For 10 crystals of space group Fmm2, the densities of states near the Fermi level were calculated with WC, using FLEUR MaX-R8.1. The results are collected in the following table. The atomic positions and cells had been relaxed with PBE before the present calculations were made. Unlike the other columns, the mean atomic mass was not calculated but taken from the chemical formula.

```
crystal    mean atomic mass (u)  DOS within 0.2 eV of the Fermi level (states/eV per atom)
MnCoNi2B2                 42.15                                                        0.9
FeCoNi2B2                 42.30                                                        0.9
CoNiCu                    60.39                                                        1.3
CoNi2PtB2                 65.50                                                        0.6
CdRh2Ge3                  89.35                                                        0.5
InRh2Ge3                  89.75                                                        0.5
V5W3Ge                    97.65                                                        1.0
NiCuIr                   104.82                                                        1.3
W3GeSn5                  135.30                                                        0.3
W3GePb5                  184.46                                                        0.7
```

For the 5 crystals that contain germanium, the mean density of states near the Fermi level was 0.6 states/eV per atom. For the rest of the table it was 1.0 states/eV per atom. In this table, knowing the mean atomic mass of a crystal said little about its density of states near the Fermi level.